Point defects in crystals that contain sulfur and their calculated maximum shift of a host atom, gap between filled and empty levels and outward shift of the neighbours

The table below lists the maximum shift of a host atom, gap between filled and empty levels and outward shift of the neighbours of 8 point defects in crystals that contain sulfur, all calculated with PBE in VASP.

<table>
<tr><th>crystal</th><th>crystal structure</th><th>defect</th><th>max. shift of a host atom (Å)</th><th>gap between filled and empty levels (eV)</th><th>mean outward shift of neighbours (Å)</th></tr>
<tr><td>Zn4Te2SeS</td><td>P3m1</td><td>S-on-Te antisite (site 2 of 2), cell of 32 atoms</td><td>0.2</td><td>0.345</td><td>−0.202</td></tr>
<tr><td>PbS</td><td>rock salt</td><td>Pb-on-S antisite, cell of 32 atoms</td><td>0.1</td><td>0.000</td><td>0.127</td></tr>
<tr><td>Hg2SeS</td><td>P3m1</td><td>Hg-on-Se antisite, −3% biaxial strain in the (0001) plane, cell of 36 atoms</td><td>0.3</td><td>0.000</td><td>0.174</td></tr>
<tr><td>GeSn2Te2S</td><td>P3m1</td><td>Te-on-Sn antisite (3-fold site), cell of 24 atoms</td><td>0.5</td><td>0.000</td><td>0.437</td></tr>
<tr><td>Sn3Te2S</td><td>P-3m1</td><td>Sn vacancy (next to 3 S and 3 Te), cell of 23 atoms</td><td>0.4</td><td>0.000</td><td>0.147</td></tr>
<tr><td>GaInCu2S4</td><td>I-4</td><td>Ga-on-In antisite, cell of 32 atoms</td><td>0.2</td><td>0.336</td><td>−0.149</td></tr>
<tr><td>WS2</td><td>–</td><td>W vacancy, sheet, cell of 35 atoms</td><td>0.1</td><td>0.269</td><td>0.064</td></tr>
<tr><td>ZnCd3S4</td><td>P-43m</td><td>Zn-on-Cd antisite, cell of 32 atoms</td><td>0.2</td><td>1.201</td><td>−0.163</td></tr>
</table>

As a rule, though not in every case, the crystals with a larger outward shift of the neighbours are those with a smaller gap between filled and empty levels. A counterexample is the Zn-on-Cd antisite in ZnCd3S4, whose outward shift of the neighbours (−0.163 Å) is larger than that of the S-on-Te antisite in Zn4Te2SeS (−0.202 Å) but whose gap between filled and empty levels (1.201 eV) is larger than the value for the S-on-Te antisite in Zn4Te2SeS (0.345 eV).